**Iron-doped crystals that contain tin and their calculated change in volume per atom and distance to the site's neighbours**

Listed below are the change in volume per atom and distance to the site's neighbours of 8 iron-doped crystals that contain tin. The numbers come from calculations with PBE as the method and VASP as the code.

```
crystal,crystal structure,defect,change in volume (%),mean distance to neighbours (Å)
CaSiSnO5,C2/c,"Fe-doped, cell of 32 atoms",-2.5,1.983
GeSnSe4,I-4,"Fe-doped, cell of 30 atoms",-2.8,2.334
SnO2,P4_2/mnm,"Fe-doped, cell of 24 atoms",-2.8,1.956
LiPd2Sn,Heusler,"Fe-doped, cell of 32 atoms",-0.6,2.706
ZnPtSn2,P-3m1,"Fe-doped, cell of 36 atoms",-0.7,2.663
Li2ZnSnSe4,I-4,"Fe-doped, cell of 32 atoms",-0.1,2.425
PtSnSe4,Imma,"Fe-doped, cell of 24 atoms",-1.3,2.456
Sn2SeS3,Ima2,"Fe-doped, cell of 24 atoms",-3.0,2.351
```

- As a rule, where the distance to the site's neighbours is larger, the change in volume per atom is larger too.
- Fe-doped ZnPtSn2 and Fe-doped Li2ZnSnSe4 go against this tendency: Fe-doped ZnPtSn2 has the larger distance to the site's neighbours (2.663 Å against 2.425 Å), yet its change in volume per atom is smaller, -0.7 % against -0.1 %.
- In the change in volume per atom column, the top value is found for Fe-doped Li2ZnSnSe4 and the bottom value for Fe-doped Sn2SeS3, -0.1 % and -3.0 % respectively.